# Calculated substitution energy and distance to the site's neighbours for point defects in crystals that contain sulfur

For 18 point defects in crystals that contain sulfur we calculated substitution energy and distance to the site's neighbours with r2SCAN+D3(BJ), using GPAW 26.7.0, and collected the results in the table.

\begin{tabular}{lrrrr}
\hline
crystal & crystal structure & defect & substitution energy (eV) & mean distance to neighbours (Å) \\
\hline
HfSeS & P3m1 & Ga-doped, cell of 24 atoms & 4.567 & 2.562 \\
WS2 & P6\_3/mmc & Ir-doped, cell of 24 atoms & 4.131 & 2.442 \\
TiMoS4 & R3m & As-doped, cell of 24 atoms & 2.458 & 2.550 \\
TaWSeS3 & P3m1 & Sb-doped, cell of 24 atoms & 2.328 & 2.745 \\
Ga2SeS & R3m & As-doped, cell of 32 atoms & 1.931 & 2.396 \\
W2SeS3 & Pmm2 & Re-doped, cell of 24 atoms & 1.813 & 2.392 \\
Sn2SeS3 & P3m1 & As-doped, cell of 24 atoms & 1.789 & 2.706 \\
Mo2TeS3 & P3m1 & Re-doped, cell of 24 atoms & 1.768 & 2.389 \\
W2Te2SeS & P3m1 & As-doped, cell of 24 atoms & 1.607 & 2.547 \\
HfS2 & CdI2 type & Te-doped, cell of 27 atoms & 1.559 & 2.854 \\
HfTiS4 & P-3m1 & Nb-doped, cell of 24 atoms & 1.050 & 2.480 \\
Mo2TeSe2S & P3m1 & P-doped, cell of 36 atoms & 0.175 & 2.436 \\
TiPtS4 & P-3m1 & Cl-doped, cell of 24 atoms & -0.559 & 2.554 \\
TaMoSe2S2 & P-6m2 & Cl-doped, cell of 24 atoms & -0.678 & 2.580 \\
WMoS4 & P-6m2 & Ta-doped, cell of 24 atoms & -0.792 & 2.432 \\
TiS3 & P2\_1/m & Hf-doped, cell of 32 atoms & -0.889 & 2.596 \\
W2TeSeS2 & P3m1 & Nb-doped, cell of 24 atoms & -1.052 & 2.586 \\
GeSeS & P3m1 & Ta-doped, cell of 27 atoms & -2.426 & 2.519 \\
\hline
\end{tabular}

No crystal here exceeds the distance to the site's neighbours of Te-doped HfS2, which is 2.854 Å, and none falls below that of Re-doped Mo2TeS3, which is 2.389 Å. In this table, the distance to the site's neighbours and the substitution energy are not related in any clear way. Compare Ir-doped WS2 and Ta-doped WMoS4. Their distances to the site's neighbours are nearly equal (2.442 Å against 2.432 Å), yet the substitution energy of Ir-doped WS2 is 4.131 eV and that of Ta-doped WMoS4 is -0.792 eV. The defect energies are for neutral defects, with atoms exchanged with the pure elements.